Calculated surface energy, work function, density of states near the Fermi level and mean nearest-neighbour distance for films with (001) faces

The values in the table were obtained from LDA calculations in VASP 6.6.1 and cover the surface energy, work function, density of states near the Fermi level and mean nearest-neighbour distance of 8 films with (001) faces.

| crystal | crystal structure | film | surface energy (J/m²) | work function (eV) | DOS within 0.2 eV of the Fermi level (states/eV per atom) | mean nearest-neighbour distance (Å) |
|---|---|---|---|---|---|---|
| W(001) | bcc | 11.0 Å | 4.365 | 4.4 | 0.8 | 2.6622 |
| WSi2(001) | I4/mmm | 11.7 Å | 2.852 | 4.6 | 0.5 | 2.5469 |
| Zr2Au(001) | I4/mmm | 17.1 Å | 2.451 | 4.2 | 1.0 | 2.9155 |
| HfN(001) | rock salt | 9.0 Å | 1.972 | 2.6 | 0.4 | 2.1708 |
| TiAl2(001) | I4_1/amd | 17.9 Å | 1.824 | 4.5 | 0.4 | 2.6894 |
| NbC(001) | rock salt | 13.3 Å | 1.762 | 4.0 | 0.3 | 2.1599 |
| Ag(001) | fcc | 16.0 Å | 1.270 | 4.7 | 0.3 | 2.8156 |
| SeS(001) | P4/mmm | 11.0 Å | 0.266 | 5.4 | 0.4 | 2.5214 |

On the whole, the surface energy was higher where the density of states near the Fermi level was higher, although the tendency was not strict. Against this tendency, SeS(001) had a higher density of states near the Fermi level than NbC(001) (0.4 states/eV per atom against 0.3 states/eV per atom) but a surface energy that was lower (0.266 J/m² against 1.762 J/m²).